## A look at densities of states near the Fermi level in crystals of space group C2/m

None of the numbers below were measured. The densities of states near the Fermi level of these 9 crystals of space group C2/m were calculated with LDA in GPAW 26.7.0. The structures themselves were not relaxed in these calculations. That step had been done earlier with PBE+D3(BJ). Mean atomic masses need no calculations of this kind, since the formula fixes them.

```
crystal       mean atomic mass (u)  DOS within 0.2 eV of the Fermi level (states/eV per atom)
NbPt2Se6                    106.32                                                      0.615
TaWSe2S2                     97.81                                                      0.497
ZrSnSe4                      87.64                                                      0.274
YCBr                         60.27                                                      0.273
NbSbCl8                      49.83                                                      0.217
IrTe2                       149.14                                                      0.194
Sc2Bi2As3I3                 111.33                                                      0.173
PtSnSe4                     104.95                                                      0.151
Sc2Bi2As3Cl3                 83.90                                                      0.146
```

Sorting the crystals by mean atomic mass does not bring any clear order to their densities of states near the Fermi level. No crystal in the table exceeds the density of states near the Fermi level of NbPt2Se6, at 0.615 states/eV per atom, and none falls below that of Sc2Bi2As3Cl3, at 0.146 states/eV per atom.